The following table covers 11 crystals that contain aluminium. Their elastic constant C44, density of states near the Fermi level and minimum optical phonon frequency are not measured values but results of PBEsol calculations that I carried out with VASP 6.6.1.

| crystal | C44 (GPa) | DOS within 0.2 eV of the Fermi level (states/eV per atom) | min. optical phonon at Γ (cm⁻¹) |
|---|---|---|---|
| Al3Rh2Ru (P4/mmm) | 121.2 | 0.27 | 121 |
| TiAlRu2 (Heusler) | 102.1 | 0.88 | 191 |
| AlCu2Ag2 (I4mm) | 75.2 | 0.26 | 96 |
| Ti3AlC (Pm-3m) | 92.3 | 0.58 | 226 |
| Al2CuSiN4 (P-6m2) | 98.7 | 0.18 | 126 |
| Al2Re (CdI2 type) | 37.0 | 0.24 | 109 |
| LaAl2 (cubic Laves) | 44.2 | 0.64 | 107 |
| HfAl (P4/mmm) | 105.5 | 0.72 | 231 |
| AlCo (P2_13) | 85.1 | 0.78 | 141 |
| AlCuTe2 (R-3m) | 1.3 | 0.46 | 54 |
| Al2CuAg (R3m) | 50.6 | 0.28 | 82 |

As a tendency, the minimum optical phonon frequency and the elastic constant C44 rise together: the crystals whose minimum optical phonon frequency is higher are mostly those whose elastic constant C44 is higher. The tendency does not hold for Ti3AlC and Al3Rh2Ru. The minimum optical phonon frequency is 226 cm⁻¹ for Ti3AlC and 121 cm⁻¹ for Al3Rh2Ru, so it is higher for Ti3AlC, whereas the elastic constant C44 of Ti3AlC (92.3 GPa) is lower than that of Al3Rh2Ru (121.2 GPa). The elastic constant C44 ranges from 1.3 GPa for AlCuTe2 to 121.2 GPa for Al3Rh2Ru.